This table gives maximum shift of a host atom, outward shift of the neighbours and defect formation energy for 7 point defects in crystals that contain selenium. None of these values are measured. They come from PBEsol calculations carried out in the unnamed code.

| crystal | crystal structure | defect | max. shift of a host atom (Å) | mean outward shift of neighbours (Å) | defect formation energy (eV) |
|---|---|---|---|---|---|
| MgZnSe2 | Cm | Se vacancy (next to 4 Zn), +0.8% biaxial strain in the (10-10) plane, cell of 31 atoms | 0.8 | -0.06 | 3.55 |
| Cr3Se4 | P-1 | Se-on-Cr antisite (site 2 of 2), cell of 28 atoms | 0.6 | 0.22 | 3.04 |
| ZnBeTeSe | Pmm2 | Te vacancy, cell of 31 atoms | 0.8 | -0.14 | 2.73 |
| SnPb4TeSe4 | Cm | Pb-on-Se antisite (site 2 of 4), cell of 30 atoms | 0.1 | 0.06 | 2.72 |
| Pb2TeSe | C2/m | Se vacancy (site 1 of 2), cell of 35 atoms | 0.2 | 0.01 | 2.23 |
| CdSn3Se4 | R-3m | Cd-on-Sn antisite (site 2 of 2), cell of 32 atoms | 0.1 | -0.09 | 0.08 |
| Lu4Se3S | Pm-3m | Lu vacancy (next to 6 Se), cell of 31 atoms | 0.1 | -0.08 | -0.25 |

The Se vacancy in MgZnSe2 has the highest defect formation energy in the table (3.55 eV), and the Lu vacancy in Lu4Se3S the lowest (-0.25 eV). The maximum shift of a host atom and the defect formation energy tend to go together in this table: a larger maximum shift of a host atom usually comes with a higher defect formation energy. The Te vacancy in ZnBeTeSe and the Se-on-Cr antisite in Cr3Se4 go against this trend. The Te vacancy in ZnBeTeSe has the larger maximum shift of a host atom of the two (0.8 Å against 0.6 Å), yet its defect formation energy (2.73 eV) is lower than that of the Se-on-Cr antisite in Cr3Se4 (3.04 eV).

All defects considered here are neutral. Their energies refer to exchange of atoms with the pure elements.